**Table of mean nearest-neighbour distance, Poisson's ratio, longitudinal speed of sound and Debye temperature for crystals of space group Pmmn**

This table lists the mean nearest-neighbour distance, Poisson's ratio, longitudinal speed of sound and Debye temperature of 8 crystals of space group Pmmn, which I calculated with PET-OMAD-S in UPET.

```
crystal  mean nearest-neighbour distance (Å)  Poisson's ratio  longitudinal speed of sound (km/s)  elastic Debye temperature (K)
ZrTiC2                                  2.20            0.221                                8.58                          752.5
YScN2                                   2.28            0.194                                8.20                          711.0
Nb2O5                                   1.86            0.355                                6.99                          461.1
HfTiN2                                  2.15            0.257                                6.77                          586.3
ZrHfN2                                  2.25            0.237                                6.38                          546.6
AlCu                                    2.51            0.299                                5.66                          426.6
Al4CuIr                                 2.50            0.341                                5.04                          325.9
AlAg                                    2.70            0.300                                4.78                          336.8
```

In this table ZrTiC2 reaches the highest Debye temperature, 752.5 K, while Al4CuIr has the lowest Debye temperature, 325.9 K. Most crystals with a higher longitudinal speed of sound also come out with a higher Debye temperature. Nb2O5 has a higher longitudinal speed of sound than HfTiN2 (6.99 km/s against 6.77 km/s), yet its Debye temperature is lower (461.1 K against 586.3 K).